ABINIT was used with G0W0@PBE to calculate the band gaps of 10 crystals of two elements. The table gives the results. Before these calculations, the structures had been relaxed with r2SCAN. The mean atomic mass comes from the formula alone. No calculation is needed for it.

| crystal | mean atomic mass (u) | band gap (eV) |
|---|---|---|
| Si3Ge (P3m1) | 39.2 | 0.847 |
| BAs (wurtzite) | 42.9 | 1.745 |
| SiC (zinc blende) | 20.0 | 2.108 |
| AgI (zinc blende) | 117.4 | 2.405 |
| HgF2 (fluorite) | 79.5 | 2.439 |
| Rb2Te (antifluorite) | 99.5 | 3.378 |
| TlCl (CsCl type) | 119.9 | 3.425 |
| BeSe (wurtzite) | 44.0 | 4.508 |
| ZrO2 (P4_2/nmc) | 41.1 | 5.543 |
| KF (rock salt) | 29.0 | 9.886 |

Sorting by the band gap does not sort the mean atomic mass in any clear way. The band gap is largest for KF and smallest for Si3Ge. The values are 9.886 eV and 0.847 eV.